Here you'll find 14 films with (11-20) faces. For each, the mean nearest-neighbour distance and surface energy were calculated with PET-MAD-S 1.6 in UPET.

| crystal | crystal structure | film | mean nearest-neighbour distance (Å) | surface energy (J/m²) |
|---|---|---|---|---|
| SiGe2C(11-20) | P3m1 | 3.6 Å | 1.97 | 0.605 |
| B3SbAsP(11-20) | P3m1 | 5.1 Å | 1.99 | 1.382 |
| K2PtC2(11-20) | P-3m1 | 10.4 Å | 2.03 | 0.421 |
| MoC(11-20) | WC type | 10.2 Å | 2.13 | 3.478 |
| GaInSbN(11-20) | R3m | 7.8 Å | 2.14 | 0.331 |
| AlAs(11-20) | wurtzite | 8.0 Å | 2.42 | 0.760 |
| K2Be2AsP(11-20) | P-6m2 | 7.6 Å | 2.42 | 0.603 |
| CaCuP(11-20) | P6_3/mmc | 8.1 Å | 2.44 | 1.262 |
| Hg2SeS(11-20) | P3m1 | 8.7 Å | 2.52 | 0.170 |
| CdCu2Sn(11-20) | P-6m2 | 4.2 Å | 2.54 | 0.926 |
| InCuTe2(11-20) | P3m1 | 4.4 Å | 2.59 | 0.274 |
| In4AuIr(11-20) | R-3m | 4.6 Å | 2.69 | 0.902 |
| GaInBiSb(11-20) | R3m | 6.8 Å | 2.73 | 0.409 |
| RbLaS2(11-20) | R-3m | 8.5 Å | 2.89 | 0.665 |

The surface energy doesn't follow the mean nearest-neighbour distance in any obvious pattern across this table. The 3 crystals that contain carbon have a mean surface energy of 1.501 J/m², the others one of 0.699 J/m².